### Calculated surface energy, electron affinity and ionisation energy of films with (010) faces

Using GPAW 26.7.0, the surface energy, electron affinity and ionisation energy were calculated at the PBEsol level for 14 films with (010) faces, and the values are summarised in the following table.

| crystal | crystal structure | film | surface energy (J/m²) | electron affinity (eV) | ionisation energy (eV) |
|---|---|---|---|---|---|
| Cs2Te(010) | Pnma | 8.6 Å | 0.209 | 1.692 | 3.15 |
| BaSbBr(010) | Fdd2 | 12.8 Å | 0.313 | 3.350 | 3.48 |
| CaMgSi(010) | Pnma | 6.6 Å | 1.119 | 3.666 | 3.73 |
| MgZnO2(010) | C2/m | 4.5 Å | 2.064 | 4.330 | 4.49 |
| Ga4InSb2As3(010) | Cm | 8.4 Å | 0.567 | 3.989 | 4.80 |
| LiTa2AgTe6(010) | C2/m | 7.3 Å | 0.669 | 4.818 | 4.91 |
| GaIn2P3(010) | Imm2 | 6.1 Å | 0.825 | 4.469 | 5.02 |
| ZnCdHgTe3(010) | Imm2 | 9.0 Å | 0.254 | 3.934 | 5.08 |
| LiAsSe2(010) | Cc | 8.1 Å | 0.238 | 4.629 | 5.32 |
| Ca2Si2As3Br3(010) | Cm | 6.2 Å | 0.041 | 3.966 | 5.34 |
| NaHS(010) | P2_1/m | 9.0 Å | 0.278 | 2.311 | 5.44 |
| GaAgSeS(010) | Cc | 8.2 Å | 0.387 | 4.220 | 5.70 |
| MgCd2HgSe4(010) | Cm | 4.3 Å | 0.293 | 3.893 | 5.80 |
| Si2N2O(010) | Cmc2_1 | 8.3 Å | 2.159 | 3.554 | 6.58 |

For the crystals in the table, the ionisation energy and the electron affinity appear to be unrelated. A similar ionisation energy does not imply a similar electron affinity: Ca2Si2As3Br3(010) and NaHS(010), at 5.34 eV and 5.44 eV, have electron affinities of 3.966 eV and 2.311 eV respectively. Averaged over the 3 crystals that contain selenium, the ionisation energy is 5.61 eV. For the other crystals the mean is 4.73 eV.